This table contains calculated values of surface energy and mean nearest-neighbour distance for 10 films with (11-20) faces that contain tellurium. All calculations were done in UPET using PET-OMAD-S.

| crystal | crystal structure | film | surface energy (J/m²) | mean nearest-neighbour distance (Å) |
|---|---|---|---|---|
| GaAuTeSe(11-20) | R3m | 8.6 Å | 0.09 | 2.472 |
| Cd2TeS(11-20) | R3m | 4.4 Å | 0.22 | 2.532 |
| Zn4CdTe5(11-20) | R3m | 4.3 Å | 0.25 | 2.584 |
| AlAgTe2(11-20) | R-3m | 4.1 Å | 0.19 | 2.630 |
| Ge2SnTe2Se(11-20) | P3m1 | 6.2 Å | 0.49 | 2.675 |
| Cd2Pb3Te2S3(11-20) | R3m | 8.4 Å | 0.26 | 2.696 |
| AuGe2SbTe5(11-20) | P3m1 | 4.2 Å | 0.24 | 2.696 |
| MgCdTe2(11-20) | R3m | 7.0 Å | 0.32 | 2.753 |
| CdTe(11-20) | wurtzite | 7.0 Å | 0.24 | 2.762 |
| Sn2TeSe(11-20) | R-3m | 6.5 Å | 0.54 | 2.904 |

Of all crystals in the table, Sn2TeSe(11-20) has the highest surface energy, at 0.54 J/m². GaAuTeSe(11-20) has the lowest, at 0.09 J/m². A higher surface energy usually goes together with a larger mean nearest-neighbour distance in this table. One exception is Ge2SnTe2Se(11-20). Its surface energy is higher than that of CdTe(11-20) (0.49 J/m² against 0.24 J/m²), but its mean nearest-neighbour distance, 2.675 Å, is smaller than that of CdTe(11-20), 2.762 Å. Averaged over the 3 crystals that contain selenium, the surface energy is 0.37 J/m², compared with 0.25 J/m² for the remaining crystals.